## Change in volume per atom, distance to the site's neighbours and gap between filled and empty levels of point defects in crystals that contain silver

For 7 point defects in crystals that contain silver, the change in volume per atom, distance to the site's neighbours and gap between filled and empty levels given below were obtained from r2SCAN+rVV10 calculations performed with the unnamed code.

| crystal | crystal structure | defect | change in volume (%) | mean distance to neighbours (Å) | gap between filled and empty levels (eV) |
|---|---|---|---|---|---|
| ZnAg2SnS4 | I-42m | Ge-doped, cell of 32 atoms | -1.68 | 2.25 | 0.7 |
| Mg2AlAgS4 | I-42m | Fe-doped, cell of 64 atoms | -0.45 | 2.35 | 0.9 |
| In3AgP2Se2 | P-4m2 | Tl-doped, cell of 32 atoms | 0.39 | 2.60 | 0.3 |
| AgGaS2 | I-42d | In-doped, cell of 32 atoms | 1.68 | 2.46 | 1.5 |
| GaCd2AgTe4 | I-42m | Pb-doped, cell of 32 atoms | 2.46 | 2.98 | 0.0 |
| GaAgO2 | Pna2_1 | Pb-doped, cell of 32 atoms | 2.84 | 2.16 | 0.0 |
| Zn2GaAgSe4 | I-42m | Pb-doped, cell of 32 atoms | 2.90 | 2.76 | 0.0 |

For most of the crystals, a larger change in volume per atom goes together with a smaller gap between filled and empty levels. An exception is In-doped AgGaS2: its change in volume per atom (1.68 %) is larger than that of Ge-doped ZnAg2SnS4 (-1.68 %), yet its gap between filled and empty levels (1.5 eV) is larger than that of Ge-doped ZnAg2SnS4 (0.7 eV). The mean gap between filled and empty levels is 1.0 eV for the 3 crystals that contain sulfur and 0.1 eV for the rest of the set.